For this exercise we calculated the minimum direct gap and mean nearest-neighbour distance of 11 films with (100) faces that contain sulfur with r2SCAN, using the unnamed plane-wave code, and collected the results in the table.

| crystal | crystal structure | film | minimum direct gap (eV) | mean nearest-neighbour distance (Å) |
|---|---|---|---|---|
| Ba6Sr5Pb4S15(100) | – | 11 Å, Pb at the surface | 1.47 | 2.944 |
| CdHg2Se2S(100) | Cmc2_1 | 19.2 Å | 0.76 | 2.585 |
| Cd6TeS5(100) | C2 | 12.6 Å | 1.69 | 2.528 |
| CdHgS2(100) | Pna2_1 | 7.2 Å | 1.47 | 2.467 |
| Ag2SnSeS2(100) | Cmc2_1 | 6.1 Å | 1.92 | 2.425 |
| SrAlGaS4(100) | P4/nbm | 11.0 Å | 3.34 | 2.382 |
| ZnCd2S3(100) | C2 | 6.0 Å | 2.35 | 2.363 |
| CuSbS2(100) | Pnma | 9.0 Å | 0.72 | 2.338 |
| CuAsS(100) | Pnma | 5.6 Å | 0.50 | 2.231 |
| Ag2S3(100) | Fdd2 | 12.0 Å | 1.30 | 2.221 |
| Sr2SO3(100) | – | 10 Å, S at the surface | 2.20 | 1.914 |

The mean nearest-neighbour distance is largest for Ba6Sr5Pb4S15(100), at 2.944 Å, and smallest for Sr2SO3(100), at 1.914 Å. In this table the minimum direct gap and the mean nearest-neighbour distance show no clear relation to each other.